Computed electron affinity, ionisation energy and minimum direct gap across films that contain hafnium

Calculated with PBE in GPAW, the electron affinity, ionisation energy and minimum direct gap of 16 films that contain hafnium are collected in the table below. Structures used here had been relaxed beforehand with PBEsol.

| crystal | crystal structure | film | electron affinity (eV) | ionisation energy (eV) | minimum direct gap (eV) |
|---|---|---|---|---|---|
| CaHfO2F2(11-20) | R3m | 7.4 Å | 1.5 | 5.618 | 4.16 |
| ZrHf2O6(010) | – | 8 Å, Zr at the surface | 1.6 | 3.523 | 1.92 |
| Y2HfSiO7(010) | Cm | 9.2 Å | 1.7 | 5.662 | 4.03 |
| HfO2(100) | P4_2/nmc | 10.7 Å | 1.9 | 5.644 | 3.77 |
| ZrHfO4(010) | Pmmn | 5.4 Å | 2.1 | 4.615 | 2.49 |
| BaLaScHfO6(001) | – | 9 Å, Sc at the surface | 2.2 | 5.816 | 3.70 |
| K2HfSb2S6(10-10) | P-3 | 17.6 Å | 2.4 | 4.055 | 1.63 |
| Hf2TiO6(010) | – | 8 Å, Ti at the surface | 2.6 | 4.804 | 2.25 |
| BaHfS3(11-20) | P3m1 | 4.4 Å | 2.6 | 5.388 | 2.90 |
| HfSiC2(11-20) | R3m | 8.2 Å | 3.0 | 3.784 | 0.84 |
| HfTiO4(110) | Pmc2_1 | 3.6 Å | 3.6 | 7.319 | 3.72 |
| Hf2WO6(010) | – | 8 Å, W at the surface | 3.9 | 5.479 | 1.60 |
| Hf2In2O7(010) | C2/m | 9.0 Å | 4.3 | 7.070 | 2.86 |
| Hf3Se2O4(100) | – | 8 Å, Se at the surface | 4.8 | 5.654 | 0.86 |
| Hf3Sn2O10(100) | – | 9 Å, Sn at the surface | 4.9 | 5.485 | 0.85 |
| Hf2SO3(100) | – | 10 Å, S at the surface | 5.0 | 6.557 | 1.52 |

Where minimum direct gap is larger, electron affinity is usually smaller. One exception: HfTiO4(110) has the larger minimum direct gap (3.72 eV against 1.92 eV for ZrHf2O6(010)), yet its electron affinity (3.6 eV) is larger than that of ZrHf2O6(010) (1.6 eV). Likewise, Hf2In2O7(010) shows a larger minimum direct gap than K2HfSb2S6(10-10) (2.86 eV vs. 1.63 eV), while its electron affinity is larger (4.3 eV vs. 2.4 eV). With a minimum direct gap of 2.90 eV for BaHfS3(11-20) and 2.86 eV for Hf2In2O7(010), the two are close in minimum direct gap. Their electron affinities, 2.6 eV and 4.3 eV, are not.